Results for crystals that contain arsenic: elastic constant C33, formation energy, elastic constant C13 and elastic constant C44

For each of 8 crystals that contain arsenic, the elastic constant C33, formation energy, elastic constant C13 and elastic constant C44 were calculated with PBEsol using VASP 6.6.1 and are given in the table below.

\begin{tabular}{lrrrrr}
\hline
crystal & structure & C33 (GPa) & formation energy (eV/atom) & C13 (GPa) & C44 (GPa) \\
\hline
ZrHfAsC & P3m1 & 225.05 & -0.88 & 144.13 & 46 \\
Al2BSb2As & P3m1 & 152.17 & 0.28 & 39.41 & 29 \\
Ga3SbAs2 & P3m1 & 128.06 & -0.22 & 30.22 & 33 \\
Al2BSb2As & I-4m2 & 121.85 & 0.07 & 50.77 & 50 \\
In5As3P2 & R3m & 110.69 & -0.19 & 33.95 & 25 \\
In2BSb2As & I-4m2 & 98.44 & 0.22 & 45.42 & 36 \\
In2CdSnAs4 & I-42m & 76.32 & -0.14 & 44.48 & 34 \\
CsZn4AsP2 & P4/mmm & 57.55 & -0.29 & 21.34 & 22 \\
\hline
\end{tabular}

The formation energy does not follow the elastic constant C13 in any clear way here. The 3 crystals that contain boron have a mean formation energy of 0.19 eV/atom. The others average -0.34 eV/atom. Of all entries, Al2BSb2As (P3m1) has the highest formation energy (0.28 eV/atom). The lowest belongs to ZrHfAsC (-0.88 eV/atom).